**Volume per atom and Poisson's ratio of crystals of three elements**

This table holds the calculated volume per atom and Poisson's ratio of 14 crystals of three elements. The calculations were done in VASP 6.6.1 at the PBEsol level.

| crystal | structure | volume per atom (Å³) | Poisson's ratio |
|---|---|---|---|
| Sr2PI | R-3m | 33.4 | 0.2446 |
| Cd4TeSe3 | P-43m | 29.7 | 0.3638 |
| Li2IBr | P4/mmm | 23.0 | 0.2331 |
| LaGa3Pt | I4mm | 19.6 | 0.3302 |
| ZrCuSn2 | P4/nmm | 19.5 | 0.2957 |
| Bi2SeO2 | I4/mmm | 18.2 | 0.3249 |
| CaRh2Ge2 | I4/mmm | 17.6 | 0.2737 |
| TaW2Mo | Pmmm | 16.0 | 0.3050 |
| Be2SeS | P-4m2 | 15.5 | 0.2230 |
| K2NiF6 | Fm-3m | 14.6 | 0.2800 |
| ScCu2Si2 | I4/mmm | 14.3 | 0.2698 |
| TiWN | Pmn2_1 | 11.8 | 0.2734 |
| LaCuO3 | cubic perovskite | 11.2 | 0.2949 |
| Ga2InN3 | Immm | 10.5 | 0.2555 |

If you sort the crystals by Poisson's ratio, the volume per atom does not rise or fall in any clear pattern. The Poisson's ratio is highest for Cd4TeSe3 (0.3638) and lowest for Be2SeS (0.2230).